Computed densities: crystals of space group Cm

Using VASP with PBEsol, we computed densities for 15 crystals of space group Cm. The values follow. Only the mean atomic mass is not a calculated quantity, as it is set by the formula.

```
crystal     mean atomic mass (u)  density (g/cm³)
LaP3O8                      30.0              4.1
Ga5InP6                     54.1              4.3
Al4GaInN6                   31.4              4.6
NaLiMn3Te4                  78.3              4.7
GaB4As5                     48.8              5.3
In4I2BrCl                  103.6              5.4
MgZn2SnO4                   42.2              5.4
Mg2ZnPbTe4                 103.9              5.4
In6SbAs3P2                  91.4              5.4
Mg2Cd3O5                    46.6              5.4
In6Sb5As                   114.4              5.7
GaCuTeSe                    85.0              6.9
CdHg3Te4                   153.1              7.4
Hg10TeSe8S                 139.9              8.0
Co3SiSn3                    80.1              8.2
```

Where the mean atomic mass is higher, the density is usually higher too. An exception: NaLiMn3Te4 has the higher mean atomic mass (78.3 u against 42.2 u for MgZn2SnO4) but a lower density (4.7 g/cm³ against 5.4 g/cm³).

NaLiMn3Te4 is less dense than MgZn2SnO4 although its atoms are heavier, because they take up more room: a volume per atom of 27.7 Å³ against 13.1 Å³. Mg2ZnPbTe4 is another exception: its mean atomic mass is higher than that of Co3SiSn3 (103.9 u against 80.1 u), yet its density is lower (5.4 g/cm³ against 8.2 g/cm³). A larger volume per atom, 32.2 Å³ against 16.3 Å³, makes Mg2ZnPbTe4 less dense than Co3SiSn3, even though its atoms are heavier. The 3 crystals that contain phosphorus have a mean density of 4.6 g/cm³, the others one of 6.0 g/cm³. With 8.2 g/cm³, Co3SiSn3 tops the table in density. At the bottom is LaP3O8, with 4.1 g/cm³.